# Computed lattice parameter a, transverse speed of sound and elastic constant C13 for crystals of space group P4/nmm that contain nitrogen

For 14 crystals of space group P4/nmm that contain nitrogen we calculated the lattice parameter a, transverse speed of sound and elastic constant C13 with PET-MAD-S 1.6, using UPET. The results are collected in the table below.

```
crystal   a (Å)  transverse speed of sound (km/s)  C13 (GPa)
ScInN2   3.2349                               4.3      131.6
TiNbN2   3.0568                               4.2      147.3
YInN2    3.4247                               3.9      103.2
HfTiN2   3.1151                               3.8       88.4
ZrHfN2   3.2270                               3.6       75.9
CaPdBN   3.7570                               3.5       80.8
TaNbN    3.1212                               3.1      152.0
VWN      2.9838                               3.0      145.8
TiWN     3.0100                               3.0      148.1
RuWN     2.7939                               2.9      221.1
ZrWN     3.0061                               2.5      109.2
ThNCl    4.0573                               2.4       52.9
SrZnNF   3.6831                               2.3       56.6
ThBrN    4.0729                               2.2       32.4
```

The lattice parameter a spans a range from 2.7939 Å for RuWN up to 4.0729 Å for ThBrN. The table shows an inverse tendency between lattice parameter a and elastic constant C13. A larger lattice parameter a mostly comes with a lower elastic constant C13.

When TaNbN and ZrWN are compared, the tendency is reversed: TaNbN has the larger lattice parameter a, 3.1212 Å against 3.0061 Å, yet its elastic constant C13 is higher, 152.0 GPa against 109.2 GPa. ScInN2 and HfTiN2 form a further exception. ScInN2 has 3.2349 Å for its lattice parameter a and HfTiN2 has 3.1151 Å, so the lattice parameter a of ScInN2 is larger. Even so, ScInN2 has an elastic constant C13 of 131.6 GPa, which is higher than the 88.4 GPa of HfTiN2.